**Calculated minimum direct gaps of crystals that contain selenium**

Below are the minimum direct gaps of 12 crystals that contain selenium. The values are results of HSE06@PBE calculations carried out with GPAW. The crystal structures had been relaxed with r2SCAN+D3(BJ) before these calculations. The mean atomic mass depends only on the formula and is therefore not a calculated result.

| crystal | mean atomic mass (u) | minimum direct gap (eV) |
|---|---|---|
| Ga2SeS (C2/m) | 63 | 2.012 |
| ZrSnSeS3 (P3m1) | 64 | 2.131 |
| W2Mo2SeS7 (Pm) | 72 | 1.870 |
| ZrHf2SeS5 (P3m1) | 76 | 2.182 |
| SnSeS (Pm) | 77 | 1.613 |
| ZrHf2Se2S4 (C2/m) | 82 | 1.834 |
| PtSnSe2S2 (P2/m) | 89 | 1.671 |
| WMoSe3S (Cm) | 91 | 1.830 |
| WMo2Se6 (Cm) | 94 | 1.946 |
| Sb2Se3 (Pnma) | 96 | 1.416 |
| Hf2Se3S (P-3m1) | 104 | 1.457 |
| ZrHf3Se8 (C2/m) | 105 | 1.404 |

For most crystals in the table, a larger minimum direct gap corresponds to a lower mean atomic mass. The trend is broken by WMo2Se6 and SnSeS. With 1.946 eV, WMo2Se6 has a larger minimum direct gap than SnSeS with 1.613 eV, but the mean atomic mass of WMo2Se6 (94 u) is higher than that of SnSeS (77 u). For the 9 crystals that contain sulfur, the mean minimum direct gap is 1.844 eV. The rest have a mean of 1.589 eV. The minimum direct gap is largest for ZrHf2SeS5 (2.182 eV) and smallest for ZrHf3Se8 (1.404 eV).